Band gaps of crystals with the cubic perovskite structure

For 18 crystals with the cubic perovskite structure, we calculated the band gaps with PBEsol, using GPAW. The results are collected in the table below. All structures used here were relaxed beforehand with PBE. The mean atomic mass in the table is not a result of the calculations but follows directly from the formula. Calculations with PBEsol usually underestimate band gaps relative to measurement.

```
crystal	band gap (eV)	mean atomic mass (u)
YAlO3	2.760	33
KNiF3	1.244	31
KMgF3	6.791	24
LuYO3	0.861	62
NaMgF3	5.854	21
CaTiO3	1.840	27
SrRuO3	0.000	47
CaSnO3	1.285	41
KNbO3	1.449	36
LaLuO3	1.457	72
RbNbF3	0.000	47
YScO3	2.343	36
CaPbO3	0.000	59
HgReO3	0.000	87
PbTiO3	1.598	61
KBiO3	0.000	59
RbMgF3	6.783	33
CaOsS3	0.000	65
```

In general, the mean atomic mass is lower where the band gap is larger, with some exceptions. An example that departs from the trend is LaLuO3. Its band gap of 1.457 eV lies above the 0.000 eV of SrRuO3, yet its mean atomic mass is higher: 72 u against 47 u.